# Table of band gap, electron affinity and surface energy relative to the bulk and H2 for films that contain silicon

Listed below are 8 films that contain silicon with their band gap, electron affinity and surface energy relative to the bulk and H2. The values were calculated in GPAW 26.7.0 at the r2SCAN level.

```
crystal          crystal structure              film  band gap (eV)  electron affinity (eV)  surface energy against bulk and H2 (J/m²)
SiGe3(11-20)                   R3m   7.9 Å, H-capped           1.44                     3.2                                       0.30
Si3Sn(010)                    Fmm2  14.5 Å, H-capped           0.70                     3.8                                       0.32
SiGe2(001)                    C2/c   6.5 Å, H-capped           1.44                     3.4                                       0.23
Si2Ge3Sn(100)               Pmn2_1   8.1 Å, H-capped           1.40                     3.3                                       0.25
SiGe(11-20)                  P-6m2  11.7 Å, H-capped           1.28                     3.3                                       0.25
Si3Ge2Sn(11-20)               P3m1   8.1 Å, H-capped           1.44                     3.3                                       0.19
SiSn(11-20)               wurtzite   8.5 Å, H-capped           1.77                     3.1                                       0.30
Si3GeSn2(100)                 Imm2   8.2 Å, H-capped           0.84                     3.7                                       0.16
```

The band gap ranged from 0.70 eV for Si3Sn(010) to 1.77 eV for SiSn(11-20). In most cases, a larger electron affinity went with a smaller band gap. SiGe2(001) and Si2Ge3Sn(100) went against this. With an electron affinity of 3.4 eV, SiGe2(001) exceeded Si2Ge3Sn(100), at 3.3 eV, yet the band gap of SiGe2(001) was 1.44 eV and thus larger than the 1.40 eV of Si2Ge3Sn(100).